Here are density, effective electron mass and minimum direct gap for 8 crystals of space group R-3. Every value was calculated with rSCAN, using VASP.

| crystal | density (g/cm³) | electron mass (mₑ) | minimum direct gap (eV) |
|---|---|---|---|
| CaSnO3 | 5.127 | 0.39 | 4.061 |
| Na2MgC2O6 | 2.812 | 1.22 | 5.314 |
| CdSnO3 | 7.102 | 0.20 | 1.863 |
| CaSnB2O6 | 4.192 | 0.68 | 5.088 |
| Li2MgC2O6 | 2.668 | 1.82 | 5.904 |
| MgAg2C2O6 | 4.968 | 0.59 | 2.158 |
| Ba2LaSbO6 | 6.529 | 0.66 | 4.870 |
| SnPbBi2O6 | 8.561 | 0.66 | 2.089 |

For Li2MgC2O6 the density is 2.668 g/cm³, the lowest in the set, whereas SnPbBi2O6 reaches 8.561 g/cm³, the highest. By and large, the minimum direct gap is smaller for crystals whose density is higher. Ba2LaSbO6 goes against this: its density is higher than that of MgAg2C2O6 (6.529 g/cm³ against 4.968 g/cm³), yet its minimum direct gap is larger, 4.870 eV against 2.158 eV. Averaged over the 3 crystals that contain carbon, the density is 3.483 g/cm³, compared with 6.302 g/cm³ for the rest.